# The density of states near the Fermi level, Fermi velocity, volume per atom and formation energy of some crystals that contain carbon

Below are 9 crystals that contain carbon. Their density of states near the Fermi level, Fermi velocity, volume per atom and formation energy come from calculations with rev-vdW-DF2 in VASP 6.6.1.

| crystal | DOS within 0.2 eV of the Fermi level (states/eV per atom) | mean Fermi velocity (×10⁵ m/s) | volume per atom (Å³) | formation energy (eV/atom) |
|---|---|---|---|---|
| GeC (WC type) | 0.4 | 9.70 | 11.277 | 1.54 |
| SnC (rock salt) | 0.4 | 6.88 | 13.710 | 1.20 |
| SiC (WC type) | 0.3 | 10.65 | 9.131 | 1.04 |
| SiC (rock salt) | 0.2 | 4.90 | 8.344 | 0.45 |
| HfSiC2 (P-6m2) | 0.2 | 4.74 | 13.057 | 0.38 |
| VInGeC (R3m) | 0.3 | 3.35 | 15.689 | 0.30 |
| TiBeTeC (R3m) | 0.7 | 3.20 | 15.439 | 0.25 |
| TiVC (R3m) | 0.9 | 2.65 | 11.909 | -0.56 |
| TiNbCN (R3m) | 0.4 | 6.12 | 10.481 | -1.17 |

There is a trend in the table. Crystals with a higher Fermi velocity tend to have a higher formation energy. TiNbCN does not fit the trend when compared with VInGeC. It has the higher Fermi velocity of the two (6.12 ×10⁵ m/s and 3.35 ×10⁵ m/s). However, its formation energy is lower (-1.17 eV/atom and 0.30 eV/atom). In the table, the formation energy ranges from -1.17 eV/atom for TiNbCN to 1.54 eV/atom for GeC. So GeC has the highest formation energy and TiNbCN the lowest formation energy. Not all of these crystals may be possible to make. Calculations like these cannot tell. Some exist only on paper.